Below are density, mean nearest-neighbour distance and formation energy of 11 crystals that contain germanium. The values come from PET-OMat-S calculations run in UPET.

| crystal | density (g/cm³) | mean nearest-neighbour distance (Å) | formation energy (eV/atom) |
|---|---|---|---|
| NdIrGe3 (I4mm) | 9.18 | 2.5925 | −0.6544 |
| Co3PdSi3Ge (R3) | 7.54 | 2.3559 | −0.4102 |
| Co2Pd4SiGe2 (Pm) | 9.28 | 2.3936 | −0.3911 |
| Ni2Ir2SiGe (P4mm) | 12.76 | 2.3567 | −0.3247 |
| PtGeSb2TeSe4 (Cm) | 6.61 | 2.5932 | −0.1387 |
| MoGe (P2_13) | 8.97 | 2.5176 | −0.1161 |
| Mn2CoCuGe2 (P-6m2) | 8.17 | 2.4360 | −0.0953 |
| ZnGeN2 (R3m) | 5.77 | 1.8925 | −0.0726 |
| Si4Ge9Sn3 (P3m1) | 4.63 | 2.4932 | 0.0801 |
| Ge3PbSe8 (Cmmm) | 5.55 | 2.5932 | 0.0883 |
| Si3Ge8SnPb2 (Cm) | 5.45 | 2.5058 | 0.1502 |

Formation energy is highest for Si3Ge8SnPb2, at 0.1502 eV/atom, and lowest for NdIrGe3, at −0.6544 eV/atom. A higher formation energy generally goes with a lower density, though not in every case. Compare Ni2Ir2SiGe and NdIrGe3: formation energy is −0.3247 eV/atom and −0.6544 eV/atom, density is 12.76 g/cm³ and 9.18 g/cm³. So Ni2Ir2SiGe has the higher formation energy but the higher density.